This table covers 16 films with (100) faces that contain oxygen. For each crystal it gives the mean nearest-neighbour distance and surface energy. The values come from calculations with PET-OMat-S in UPET.

```
crystal          crystal structure    film  mean nearest-neighbour distance (Å)  surface energy (J/m²)
La2CuO4(100)                I4/mmm   7.9 Å                                 2.15                   0.89
TiCrO4(100)                   Cmmm   6.4 Å                                 1.84                   0.44
TiO2(100)                   rutile   4.6 Å                                 1.83                   0.55
LiMnAsO4(100)                  I-4  10.0 Å                                 1.79                   0.57
MgCoO2(100)                 Pmn2_1   8.2 Å                                 1.93                   1.12
SnSiO4(100)                P-42_1m   4.4 Å                                 1.70                   0.25
GeO2(100)                   rutile   8.9 Å                                 1.87                   0.83
ZrHfO4(100)                   Pmmn   3.6 Å                                 1.99                   0.84
PbO2(100)                   rutile  10.0 Å                                 2.18                   0.69
IrO2(100)                   rutile   9.1 Å                                 1.97                   1.80
TiWO4(100)                    Imm2   8.0 Å                                 1.86                   0.50
IrWO4(100)                    Cmmm   6.5 Å                                 1.98                   1.51
Li2VAlO4(100)                 Pmmn   4.0 Å                                 1.88                   0.54
LiMnPO4(100)                   I-4   4.8 Å                                 1.67                   0.39
MnSeO3(100)                   Pnma  12.0 Å                                 1.83                   0.48
Sr2CuBr2O2(100)             I4/mmm   8.0 Å                                 2.43                   0.73
```

Crystals with a larger mean nearest-neighbour distance mostly have a higher surface energy as well. An exception is PbO2(100). Its mean nearest-neighbour distance of 2.18 Å is larger than the 1.93 Å of MgCoO2(100). Its surface energy of 0.69 J/m² is lower than the 1.12 J/m² of MgCoO2(100).